We calculated the Poisson's ratio, birefringence and effective electron mass of 8 crystals of space group P-3m1 that contain oxygen with PBEsol, using the unnamed code. The table collects the results.

```
crystal     Poisson's ratio  birefringence, extraordinary less ordinary index  electron mass (mₑ)
SrCaO2                 0.28                                            0.0523               0.730
Ba3Zr2HfO9             0.25                                            0.0000               0.481
Ba3HfSn2O9             0.24                                           −0.0019               0.292
Ba3Zr2PbO9             0.26                                           −0.0029               0.642
Ba3TiSn2O9             0.24                                           −0.0095               0.346
Ba2Ti3PbO9             0.25                                           −0.0102               0.600
Y2O3                   0.35                                           −0.0423               0.778
ScInW2O8               0.30                                           −0.0870               1.177
```

Crystals with a larger effective electron mass mostly have a higher Poisson's ratio too. Compare ScInW2O8 and Y2O3. The effective electron mass of ScInW2O8 is larger, 1.177 mₑ against 0.778 mₑ, but its Poisson's ratio is lower: 0.30 against 0.35. If we group by whether the crystals contain barium, the 5 that do average 0.25 in Poisson's ratio, and the others 0.31.

Some of these crystals exist only on paper, and calculations like these do not tell whether all of them can be made.